Data set of electron affinity, band gap and ionisation energy for films with (11-20) faces

The table below contains 7 films with (11-20) faces. For each of them it gives the electron affinity, band gap and ionisation energy, which were calculated with RPBE+D3 using VASP. All crystal structures in this set come from an earlier relaxation with PBE.

```
crystal	crystal structure	film	electron affinity (eV)	band gap (eV)	ionisation energy (eV)
CdHgSeS(11-20)	–	8 Å, Se at the surface	4.35	1.11	5.461
CdHgTeS(11-20)	–	8 Å, Te at the surface	3.98	0.81	4.795
Al3AsP2(11-20)	P3m1	7.9 Å	4.19	1.35	5.539
CdTe(11-20)	wurtzite	14.0 Å	3.90	1.39	5.291
K4BeAsP(11-20)	R3m	14.2 Å	2.17	0.46	2.635
CdHgS2(11-20)	–	8 Å, S at the surface	4.50	1.23	5.736
AlInAsP(11-20)	R3m	6.2 Å	4.62	0.57	5.193
```

The band gap ranges from 0.46 eV for K4BeAsP(11-20) to 1.39 eV for CdTe(11-20). Crystals with a higher ionisation energy mostly have a larger band gap as well, though not in every case. Compare CdHgS2(11-20) with CdTe(11-20). Although CdHgS2(11-20) has the higher ionisation energy (5.736 eV, against 5.291 eV for CdTe(11-20)), its band gap of 1.23 eV is smaller than the 1.39 eV of CdTe(11-20). The mean band gap is 1.14 eV for the 4 crystals that contain cadmium and 0.79 eV for all the others. The ionisation energy hardly separates CdTe(11-20) (5.291 eV) from AlInAsP(11-20) (5.193 eV), whereas the band gap does: 1.39 eV for CdTe(11-20) and 0.57 eV for AlInAsP(11-20).